**The mean nearest-neighbour distance and surface energy of films with (10-10) faces**

The following table gathers the mean nearest-neighbour distance and surface energy of 9 films with (10-10) faces. All values come from calculations with EAM, carried out in LAMMPS.

| crystal | crystal structure | film | mean nearest-neighbour distance (Å) | surface energy (J/m²) |
|---|---|---|---|---|
| Al3CoNi2(10-10) | P-3m1 | 10.5 Å | 2.43 | 2.6 |
| Ni(10-10) | hcp | 10.6 Å | 2.46 | 1.8 |
| NiPd(10-10) | R-3m | 4.7 Å | 2.49 | 1.7 |
| CoAg(10-10) | R-3m | 6.3 Å | 2.54 | 1.2 |
| Pd(10-10) | hcp | 4.8 Å | 2.65 | 1.6 |
| Ru(10-10) | hcp | 18.6 Å | 2.65 | 2.9 |
| AuPd(10-10) | R-3m | 4.9 Å | 2.66 | 1.3 |
| TaW2(10-10) | CdI2 type | 11.8 Å | 2.72 | 2.8 |
| ZrTi2(10-10) | P6/mmm | 8.1 Å | 2.81 | 1.4 |

Within this set of crystals, the surface energy and the mean nearest-neighbour distance vary without any clear connection between them. Of the crystals in the table, ZrTi2(10-10) has the largest mean nearest-neighbour distance, 2.81 Å, and Al3CoNi2(10-10) the smallest, 2.43 Å.